# Crystals of space group P222: mean nearest-neighbour distance, lattice parameter b and band gap

The mean nearest-neighbour distance, lattice parameter b and band gap of 15 crystals of space group P222 are shown below. They were computed with VASP at the PBEsol level.

```
crystal,mean nearest-neighbour distance (Å),b (Å),band gap (eV)
AlGa2InSb4,2.84,7.83,0.000
AlInAu2Sb4,2.80,7.70,0.000
Mg5Cd3Te8,2.79,6.46,1.619
SiGeSnPb5,2.78,6.51,0.000
GaInCdTe4,2.70,6.19,0.588
In4Sb2AsP,2.67,6.28,0.000
Mg5Cd3Se8,2.58,6.00,1.660
AlInB2Sb4,2.51,6.70,0.000
CsYCdN2,2.50,6.14,0.369
GaInCdSe4,2.49,5.78,0.839
CsRbY2Cd2N4,2.48,6.14,0.331
RbYCdN2,2.47,6.12,0.311
Mg5Cd3S8,2.46,5.73,2.297
GaInCdS4,2.35,5.56,1.495
Sc3In5N8,2.11,4.95,1.115
```

Crystals with a larger lattice parameter b mostly have a larger mean nearest-neighbour distance as well. AlInB2Sb4 and GaInCdTe4 are an exception. AlInB2Sb4 has the larger lattice parameter b (6.70 Å against 6.19 Å). Yet its mean nearest-neighbour distance is smaller, at 2.51 Å against 2.70 Å. Going down the group gives the series GaInCdS4 2.35 Å, GaInCdSe4 2.49 Å, GaInCdTe4 2.70 Å. The mean nearest-neighbour distance grows at every step. Whether all of these crystals can be made is not shown by such calculations. Some of them exist only on paper.